The following data cover 8 crystals of three elements. Their minimum direct gaps were calculated with r2SCANh, using the unnamed plane-wave code. Each structure had first been relaxed with PBE. The column of mean atomic mass follows directly from each formula rather than from the calculations.

```
crystal  structure  minimum direct gap (eV)  mean atomic mass (u)
CsNaTe      P4/nmm                      2.4                  94.5
NaAgTe      P4/nmm                      1.5                  86.2
ScTaO4      Cmc2_1                      4.8                  48.3
ZnSnO3         R-3                      2.9                  46.4
Zr3TiO8      I-42m                      4.8                  37.5
ScGaN2          C2                      2.9                  35.7
ZrTi3O8       C222                      3.5                  30.2
MgTiO3         R-3                      4.9                  24.0
```

Of the crystals listed, MgTiO3 has the largest minimum direct gap (4.9 eV) and NaAgTe the smallest minimum direct gap (1.5 eV). Crystals with a larger minimum direct gap tend to have a lower mean atomic mass. ScTaO4 is an exception: its minimum direct gap is larger than that of ScGaN2 (4.8 eV against 2.9 eV), yet its mean atomic mass is higher (48.3 u against 35.7 u). Of the crystals listed, 5 contain oxygen. Their mean minimum direct gap is 4.2 eV, compared with 2.3 eV for the others.